The mean nearest-neighbour distance and density of 16 crystals of space group Cm that contain tin are given below. These values come from calculations with PBE in VASP 6.6.1. One column is not a calculated result. The mean atomic mass follows from the formula of each crystal. We expect the densities to be slightly low. The reason is that PBE usually gives volumes slightly larger than measured.

```
crystal        mean nearest-neighbour distance (Å)  density (g/cm³)  mean atomic mass (u)
Si7Ge3Sn2                                    2.430              3.8                    54
Si2Sn                                        2.449              3.9                    58
Si5GeSn4                                     2.495              4.3                    69
Si4Ge3Sn3                                    2.509              4.4                    69
Si5Sn2Pb                                     2.508              4.6                    73
SiGe2Sn                                      2.504              4.7                    73
Si6Sn5C                                      2.356              4.8                    65
SiGe4Sn3                                     2.545              5.0                    84
Ge7Sn                                        2.511              5.1                    78
Sn2Sb2Se5                                    2.766              5.5                    97
GeSnTeSe                                     2.809              5.8                    99
Ga3Sn                                        2.602              5.9                    82
ZnSn2PbO6                                    2.056              6.0                    61
GeSn2Te2Se                                   2.917              6.0                   107
ZnCdSn2PbSe5                                 2.750              6.4                   102
Sn3Pb3TeSe2S3                                2.898              6.6                   113
```

Next we compare the mean atomic mass with the mean nearest-neighbour distance. Crystals with a higher mean atomic mass mostly have a larger mean nearest-neighbour distance as well. An example against the trend is SiGe2Sn compared with Si4Ge3Sn3. With 73 u against 69 u, SiGe2Sn has the higher mean atomic mass. Its mean nearest-neighbour distance, however, is smaller: 2.504 Å against 2.509 Å. Likewise, Si6Sn5C does not follow the tendency when set beside Si2Sn. Its mean atomic mass of 65 u is higher than the 58 u of Si2Sn. Its mean nearest-neighbour distance of 2.356 Å is nevertheless smaller than the 2.449 Å of Si2Sn. The mean nearest-neighbour distance ranges from 2.056 Å for ZnSn2PbO6 to 2.917 Å for GeSn2Te2Se. So GeSn2Te2Se has the largest value, and ZnSn2PbO6 has the smallest.